Each of the 11 crystals of space group P4/nmm in the table was calculated with PBE in Quantum ESPRESSO, and the table gives the resulting electronic permittivity and lattice parameter c.

```
crystal,electronic relative permittivity,c (Å)
LaCuSeO,8.140,8.8399
CsNaTe,4.328,8.6792
LaCuSO,7.387,8.5483
CsNaSe,4.109,8.2313
BaBrCl,3.371,8.2179
CsNaS,3.849,7.9748
BaBrF,3.193,7.6113
PbClF,4.521,7.3747
PbBrCl,5.022,7.2307
CaClF,3.018,6.9586
LiBeP,8.262,5.9928
```

Among these crystals, LiBeP has the highest electronic permittivity, 8.262, and CaClF has the lowest, 3.018. Knowing the lattice parameter c of a crystal in this set says little about its electronic permittivity. Of the crystals in the table, 3 contain fluorine. Their mean electronic permittivity is 3.577, against 5.559 for the others.